Below, the mean nearest-neighbour distance and density are listed for 12 crystals of space group Pm. These values were obtained from calculations with PET-OMat-S in UPET 0.3.1. The mean atomic mass is not a result of the calculations but follows directly from the formula.

```
crystal       mean nearest-neighbour distance (Å)  mean atomic mass (u)  density (g/cm³)
Cu2SeC2SN2                                 1.4979                 36.27            3.205
Al2InBN4                                   1.7625                 29.45            4.584
ZrHf2SiO8                                  1.9643                 50.36            7.196
HfTa2WMo2C6                                2.1857                 82.35           12.388
Al2GaInSeS5                                2.3126                 47.78            3.192
Al3Ga2InP6                                 2.3951                 43.42            3.324
Si3Ge5                                     2.4229                 55.93            4.147
Fe4CoNi                                    2.4438                 56.83            8.247
MnCoSb2As2                                 2.4482                 84.54            7.747
Al5GaSb2As3P                               2.4950                 58.66            3.870
Hg4TeSe2S                                  2.6735                140.00            7.420
In2Ag3Au                                   2.9608                125.04           10.630
```

- The mean nearest-neighbour distance and the mean atomic mass broadly rise together: the crystals with a larger mean nearest-neighbour distance mostly have a higher mean atomic mass.
- An exception is seen with Si3Ge5 and HfTa2WMo2C6: Si3Ge5 has the larger mean nearest-neighbour distance (2.4229 Å against 2.1857 Å), yet its mean atomic mass (55.93 u) is lower than that of HfTa2WMo2C6 (82.35 u).
- The mean nearest-neighbour distance ranges from 1.4979 Å for Cu2SeC2SN2 to 2.9608 Å for In2Ag3Au.